The table below lists the lattice parameter c, mean nearest-neighbour distance and density of 6 crystals of space group P6mm that contain germanium, calculated with PBEsol in VASP 6.6.1. The mean atomic mass in the table is not a calculated result but follows directly from the chemical formula.

```
crystal      c (Å)  mean atomic mass (u)  mean nearest-neighbour distance (Å)  density (g/cm³)
HfCo6SiGe5    7.67                 71.02                                2.413            9.412
ZrCo6SiGe5    7.67                 64.31                                2.414            8.478
TiCo6SiGe5    7.62                 60.98                                2.407            8.230
NbCo6Si3Ge3   7.55                 57.59                                2.359            7.970
VCo6Si3Ge3    7.50                 54.36                                2.354            7.655
TiCo6Si3Ge3   7.52                 54.12                                2.357            7.530
```

On the whole, the mean nearest-neighbour distance tends to rise with the lattice parameter c. The mean nearest-neighbour distance ranges from 2.354 Å for VCo6Si3Ge3 to 2.414 Å for ZrCo6SiGe5.